Band gaps of crystals with the wurtzite structure

For 10 crystals with the wurtzite structure, the band gaps were calculated with r2SCAN+rVV10 in VASP and collected in the table below. The crystal structures had been relaxed beforehand with r2SCAN. The mean atomic mass was not a calculated result. It followed directly from the chemical formula.

| crystal | mean atomic mass (u) | band gap (eV) |
|---|---|---|
| SiC | 20.05 | 2.6 |
| CdTe | 120.00 | 1.2 |
| SiSn | 73.40 | 0.4 |
| RhGe | 87.77 | 0.0 |
| AlN | 20.49 | 4.9 |
| TaN | 97.48 | 0.0 |
| NbN | 53.46 | 0.0 |
| AlSb | 74.37 | 1.4 |
| GaN | 41.87 | 2.3 |
| BN | 12.41 | 5.7 |

The crystals with the larger band gap generally had the lower mean atomic mass. The tendency did not hold for CdTe and NbN. With a larger band gap (1.2 eV against 0.0 eV), CdTe nevertheless had the higher mean atomic mass of the two (120.00 u against 53.46 u). The series BN 5.7 eV, AlN 4.9 eV, GaN 2.3 eV showed the band gap decreasing steadily as one element moved down its group.